**Computed density of states near the Fermi level and Fermi velocity for a set of crystals that contain zirconium**

Listed below are 7 crystals that contain zirconium with their density of states near the Fermi level and Fermi velocity, as obtained from revTPSS calculations in VASP. The geometries are those obtained from an earlier relaxation with PBEsol. The mean atomic mass is not a calculated result but follows directly from the chemical formula.

| crystal | DOS within 0.2 eV of the Fermi level (states/eV per atom) | mean Fermi velocity (×10⁵ m/s) | mean atomic mass (u) |
|---|---|---|---|
| ZrTiN2 (P4/mmm) | 0.40 | 7.6 | 41.78 |
| ZrHfCN (P4/mmm) | 0.23 | 8.7 | 73.93 |
| ZrVN2 (P4/mmm) | 0.63 | 4.1 | 42.55 |
| ZrWN2 (P-3m1) | 0.27 | 4.0 | 75.77 |
| ZrCd2 (I4/mmm) | 0.63 | 5.5 | 105.35 |
| ZrHfCN (R3m) | 0.24 | 8.7 | 73.93 |
| CeZr (R-3m) | 2.22 | 2.8 | 115.67 |

For most crystals in the table, a higher density of states near the Fermi level is accompanied by a lower Fermi velocity. An exception to this tendency is ZrCd2: its density of states near the Fermi level is higher than that of ZrWN2 (0.63 states/eV per atom against 0.27 states/eV per atom), yet its Fermi velocity is higher (5.5 ×10⁵ m/s against 4.0 ×10⁵ m/s).